Crystals that contain barium: effective electron mass, band gap and formation energy

The table below gathers 15 crystals that contain barium and gives their effective electron mass, band gap and formation energy, all calculated with PBEsol in GPAW 26.7.0.

| crystal | electron mass (mₑ) | band gap (eV) | formation energy (eV/atom) |
|---|---|---|---|
| BaHfS3 (cubic perovskite) | 0.21 | 0.522 | -1.87 |
| BaSn2PbO6 (Pmm2) | 0.24 | 1.005 | -1.87 |
| BaSr3Sn4O12 (Pmm2) | 0.33 | 1.643 | -2.31 |
| BaTiSO2 (P4/mmm) | 0.34 | 0.504 | -2.45 |
| BaMgZrTiO6 (F-43m) | 0.35 | 1.526 | -2.91 |
| BaCa2P2 (Cmc2_1) | 0.36 | 0.727 | -1.11 |
| BaSrAs4O12 (P2/m) | 0.45 | 3.364 | -1.82 |
| BaSr2Hf3O9 (P-3m1) | 0.46 | 3.597 | -3.38 |
| Ba3ZrHf2O9 (P-3m1) | 0.47 | 3.353 | -3.40 |
| BaCa2F6 (P-3m1) | 0.52 | 6.674 | -3.86 |
| BaZrAl2O6 (P4/mmm) | 0.58 | 1.684 | -2.94 |
| Ba2GeSnF12 (C2/m) | 0.67 | 5.268 | -3.10 |
| Ba3Nb4Pb3S16 (C2/m) | 0.83 | 1.440 | -1.05 |
| Ba4Cl5F3 (Pm) | 0.85 | 5.127 | -3.07 |
| BaHf2PbO6 (Pmm2) | 0.95 | 3.481 | -2.98 |

As a rule, crystals with a larger band gap here also have a larger effective electron mass, though the pattern is not without exceptions. Not every crystal follows suit. Although BaSrAs4O12 exceeds Ba3Nb4Pb3S16 in band gap, with 3.364 eV against 1.440 eV, its effective electron mass of 0.45 mₑ is smaller than that of Ba3Nb4Pb3S16, which is 0.83 mₑ. Taken as a group, the 3 crystals that contain fluorine reach an average effective electron mass of 0.68 mₑ, whereas the rest average 0.46 mₑ.